### Results for films that contain oxygen: band gap, ionisation energy and electron affinity

Listed below are 19 films that contain oxygen together with their band gap, ionisation energy and electron affinity, as calculated with PBEsol using GPAW. Before these calculations, all structures were relaxed with r2SCAN.

```
crystal         crystal structure                    film  band gap (eV)  ionisation energy (eV)  electron affinity (eV)
LaCuO2(11-20)                R-3m                   9.6 Å          1.886                     3.4                     1.5
LiInO2(110)              I4_1/amd                   4.6 Å          1.022                     5.0                     3.9
Ba2YNbO6(110)               Fm-3m                  12.0 Å          2.555                     5.2                     2.7
LaLuO3(100)                P2_1/m                  11.9 Å          3.304                     5.3                     2.0
NaNO2(100)                   Imm2                   8.9 Å          2.228                     5.4                     3.1
MgO(001)                        –  8 Å, Mg at the surface          3.803                     5.4                     1.6
PbSO3(010)                 P2_1/m                   8.0 Å          2.325                     5.6                     3.3
Ta2O5(010)                   Cmmm                  19.5 Å          0.732                     5.7                     4.9
CdTiO3(10-11)                 R-3                  17.4 Å          2.632                     6.2                     3.5
TaNO(001)                    C2/m                  19.2 Å          1.625                     6.2                     4.6
Ag2CO3(001)                P2_1/m                  14.8 Å          0.750                     6.2                     5.5
Si2N2O(010)                Cmc2_1                  11.1 Å          3.260                     6.4                     3.1
InHO2(100)                 Pmn2_1                  10.0 Å          1.647                     6.5                     4.8
Cd2Sn3O8(110)                C2/m                  10.9 Å          1.064                     6.7                     5.7
AgReO4(001)                I4_1/a                   8.5 Å          1.810                     7.1                     5.3
ZrHfTi2O8(100)               Imm2                  10.1 Å          1.768                     7.1                     5.4
Ga2O3(100)                   C2/m                   6.0 Å          2.159                     7.2                     5.0
TiSiO4(010)                  Cmmm                   9.4 Å          0.497                     7.3                     6.8
SnSiO4(100)               P-42_1m                   6.8 Å          1.999                     7.4                     5.4
```

In general, a higher ionisation energy goes with a larger electron affinity, although the trend is not strict. The comparison of Si2N2O(010) with Ta2O5(010) departs from the trend: the ionisation energy is 6.4 eV for Si2N2O(010) and 5.7 eV for Ta2O5(010), but the electron affinity is 3.1 eV and 4.9 eV, so Si2N2O(010) has the smaller value. A further exception is Ga2O3(100) against Ag2CO3(001): its ionisation energy is higher (7.2 eV against 6.2 eV), yet its electron affinity is smaller (5.0 eV against 5.5 eV). Among these crystals, SnSiO4(100) has the highest ionisation energy, at 7.4 eV, and LaCuO2(11-20) the lowest, at 3.4 eV.